### Table of net spin moment per atom and volume per atom for crystals of space group Cmcm

The table below covers 9 crystals of space group Cmcm. Its columns give the net spin moment per atom and volume per atom. None of these values was measured. They come from r2SCAN calculations in VASP.

| crystal | net moment per atom (μB) | volume per atom (Å³) |
|---|---|---|
| NiCN2 | 0.0 | 9.785 |
| CrPO4 | 0.5 | 10.292 |
| CrNiO4 | 0.3 | 11.356 |
| VCrO4 | 0.5 | 11.534 |
| TaFeO4 | 0.8 | 12.992 |
| TiCu2 | 0.4 | 13.112 |
| VNiO3 | 0.6 | 13.595 |
| SrNiO2 | 0.5 | 13.893 |
| SrCuO2 | 0.2 | 14.322 |

Of all crystals here, SrCuO2 has the largest volume per atom: 14.322 Å³. NiCN2 has the smallest volume per atom: 9.785 Å³. Sort the crystals by the net spin moment per atom, and the volume per atom shows no clear pattern.